The table lists the Debye temperature and formation energy of 13 crystals that contain titanium, calculated with PET-OMAD-S in UPET.

```
crystal,elastic Debye temperature (K),formation energy (eV/atom)
Ti3CN2 (C2/m),910.79,-1.668
Ti4CN3 (P4/mmm),887.67,-1.735
Ti2VCN2 (P-3m1),857.02,-1.387
ZrTi3N4 (Pm-3m),759.63,-1.903
TiV2Si6 (C222),724.09,-0.606
Ti2MoCN2 (P3m1),717.56,-1.216
HfTi3CN3 (Pm-3m),710.63,-1.725
TiWSi4 (Cmme),519.33,-0.485
Ti2WSi3Ge3 (C2),515.63,-0.453
TiAl2W5 (P-4m2),374.27,-0.098
Ti2VPd3Ge3 (Amm2),370.21,-0.617
TiTa2WSi4 (Pmm2),319.85,-0.355
TiGa2Ag (P4/mmm),309.64,-0.326
```

Most crystals with a higher Debye temperature show a lower formation energy. The tendency does not hold for Ti3CN2 and ZrTi3N4. Although Ti3CN2 has the higher Debye temperature, 910.79 K against 759.63 K, its formation energy of −1.668 eV/atom is higher than the −1.903 eV/atom of ZrTi3N4.